Below are 7 films that contain zinc with their mean nearest-neighbour distance, minimum direct gap and electron affinity. The values come from HSE06 calculations in the unnamed plane-wave code.

| crystal | crystal structure | film | mean nearest-neighbour distance (Å) | minimum direct gap (eV) | electron affinity (eV) |
|---|---|---|---|---|---|
| ZnAlNO(100) | Pca2_1 | 5.5 Å | 1.7826 | 3.32 | 2.7 |
| HgZnTe2(110) | I-42d | 13.4 Å | 2.6738 | 1.59 | 3.9 |
| ZnMoO4(110) | P2/c | 3.6 Å | 1.7715 | 4.91 | 3.8 |
| Sr2ZnAsP(110) | Cmc2_1 | 16.3 Å | 2.6597 | 1.28 | 1.7 |
| ZnGaAgSe3(010) | Cm | 8.0 Å | 2.4194 | 2.49 | 3.8 |
| ZnBeTe2(110) | I-42d | 10.3 Å | 2.4620 | 2.90 | 3.2 |
| Zn4CdTe4Se(100) | Imm2 | 8.6 Å | 2.5613 | 2.56 | 3.3 |

The extremes of mean nearest-neighbour distance are HgZnTe2(110) with 2.6738 Å and ZnMoO4(110) with 1.7715 Å. On the whole, the minimum direct gap is smaller where the mean nearest-neighbour distance is larger. HgZnTe2(110) and Sr2ZnAsP(110) go against this: HgZnTe2(110) has the larger mean nearest-neighbour distance (2.6738 Å against 2.6597 Å), yet its minimum direct gap is larger (1.59 eV against 1.28 eV). Compare ZnAlNO(100) and ZnMoO4(110): the mean nearest-neighbour distance is 1.7826 Å and 1.7715 Å, practically the same, but the minimum direct gap is 3.32 eV and 4.91 eV.